**Crystals that contain zirconium: volume per atom, formation energy and density**

Calculations with AM05 in SIESTA 5.4.2 provide the volume per atom, formation energy and density of 14 crystals that contain zirconium, which are given in the table below.

```
crystal    structure  volume per atom (Å³)  formation energy (eV/atom)  density (g/cm³)
ZrHf5N6         C2/m                 11.48                     -2.0459             12.9
ZrHf         WC type                 22.12                      0.0042             10.1
Zr2InNiAu       Cmmm                 18.42                     -0.5561             10.0
ZrAlAu          Imma                 17.72                     -0.5978              9.8
ZrNbN2          C2/m                 11.11                     -1.7335              7.9
Zr3Al       P6_3/mmc                 20.49                     -0.2955              6.1
Zr2HfGeO8         Cm                 13.42                     -2.9356              5.8
Zr2SiGeO8        I-4                 10.16                     -2.8314              5.6
ZrGe2SnO6     P4/mmm                 13.45                     -1.5468              5.6
Sr2ZrNbO6     P4/mmm                 13.63                     -3.1552              5.5
Zr2HfTiO8       C222                 13.48                     -3.4592              5.5
ZrSiGe2O8       Pmmm                 10.18                     -2.1505              5.3
Zr2TiVSi4       Pmm2                 15.82                     -0.6088              5.2
MgZr2N3Cl     P4/mmm                 13.60                     -1.6536              5.0
```

The volume per atom ranges from 10.16 Å³ for Zr2SiGeO8 to 22.12 Å³ for ZrHf. A tendency can be seen in the table: a higher formation energy mostly comes with a larger volume per atom. An exception is ZrNbN2. Its formation energy of -1.7335 eV/atom exceeds the -3.1552 eV/atom of Sr2ZrNbO6, but its volume per atom, 11.11 Å³, is smaller than that of Sr2ZrNbO6, 13.63 Å³. A further exception is found when ZrSiGe2O8 is compared with Zr2HfTiO8: ZrSiGe2O8 has the higher formation energy (-2.1505 eV/atom against -3.4592 eV/atom), yet its volume per atom is smaller than that of Zr2HfTiO8 (10.18 Å³ against 13.48 Å³). The 4 crystals that contain germanium have a mean volume per atom of 11.80 Å³, while the others have one of 15.79 Å³.